### Table: change in volume per atom and maximum gap near the Fermi level for point defects in crystals that contain zinc

Below are 14 point defects in crystals that contain zinc with their change in volume per atom and maximum gap near the Fermi level. The values were calculated with r2SCAN, using the unnamed code.

| crystal | crystal structure | defect | change in volume (%) | max. gap near the Fermi level (eV) |
|---|---|---|---|---|
| ZnGa2S4 | I-4 | N-doped, cell of 35 atoms | −1.7 | 1.734 |
| Cu2ZnSnS4 | I-42m | Ti-doped, cell of 40 atoms | −1.0 | 0.693 |
| MnZn4Se5 | R3m | Al-doped, cell of 30 atoms | −1.0 | 0.285 |
| ZnCdTe2 | R3m | 14.3% Al | −0.3 | 1.304 |
| ZnAg2GeSe4 | I-4 | Ga-doped, cell of 40 atoms | −0.3 | 0.713 |
| MgZn2O3 | I-4m2 | Al-doped, −2.4% biaxial strain in the (001) plane, cell of 30 atoms | 0.0 | 1.853 |
| ZnSnF6 | R-3 | In-doped, cell of 32 atoms | 0.0 | 4.468 |
| ZnAl6SiN8 | Pm | O-doped, cell of 32 atoms | 1.1 | 3.785 |
| MgZn2Te2Se | Cm | 16.7% Cl | 2.0 | 1.508 |
| ZnCu2SiSe4 | Pmn2_1 | Sb-doped, cell of 32 atoms | 3.0 | 0.600 |
| KZnF3 | cubic perovskite | Cd-doped, cell of 40 atoms | 3.0 | 4.404 |
| ZnTe | P6_422 | 16.7% Hg | 4.0 | 0.965 |
| CaZn3O4 | R3m | 25% F | 7.3 | 0.831 |
| ZnO | rock salt | 12.5% Y | 9.5 | 1.316 |

Of the crystals in the table, ZnO with 12.5% Y has the largest change in volume per atom, 9.5 %, and N-doped ZnGa2S4 the smallest change in volume per atom, −1.7 %. In this table the maximum gap near the Fermi level and the change in volume per atom show no clear relation. For ZnCdTe2 with 14.3% Al and ZnO with 12.5% Y, the maximum gap near the Fermi level hardly differs (1.304 eV, 1.316 eV), while the change in volume per atom does (−0.3 %, 9.5 %).